Computed volume per atom, elastic constant C44 and elastic constant C33 for crystals that contain gallium

Using UPET with PET-OMat-S, the volume per atom, elastic constant C44 and elastic constant C33 were computed for 14 crystals that contain gallium. The table below summarises the results.

| crystal | structure | volume per atom (Å³) | C44 (GPa) | C33 (GPa) |
|---|---|---|---|---|
| GaCoCuRu | P4mm | 12.60 | 115.47 | 231.58 |
| Ga2Ni6P | P-62m | 11.74 | 94.34 | 171.00 |
| GaBP2 | P-4m2 | 15.92 | 92.24 | 208.74 |
| AlGaIn2N4 | P3m1 | 13.58 | 62.09 | 288.38 |
| Zr6GaTe2 | P-62m | 21.96 | 53.53 | 150.92 |
| LiGaS2 | R-3m | 16.79 | 41.57 | 124.09 |
| YGa2Ni2C | I4/mmm | 15.25 | 38.85 | 231.16 |
| Ti6GaSb | P-6m2 | 17.14 | 37.70 | 202.91 |
| AlGa7Sb8 | P-4m2 | 30.04 | 37.44 | 73.52 |
| Ga2In3P5 | R3m | 24.20 | 31.77 | 133.26 |
| Ga4SbAs3 | P6_3mc | 25.32 | 28.44 | 117.66 |
| BaGa4Au3 | P4/mmm | 22.38 | 20.37 | 80.19 |
| AlGaAg | R-3m | 19.48 | 7.83 | 80.18 |
| Ga6CuRu | P-6m2 | 16.39 | 5.54 | 125.79 |

On the whole, where the elastic constant C33 was higher, the volume per atom was smaller. Compared with LiGaS2, Zr6GaTe2 had a higher elastic constant C33, 150.92 GPa against 124.09 GPa, and yet a larger volume per atom, 21.96 Å³ against 16.79 Å³, contrary to the tendency.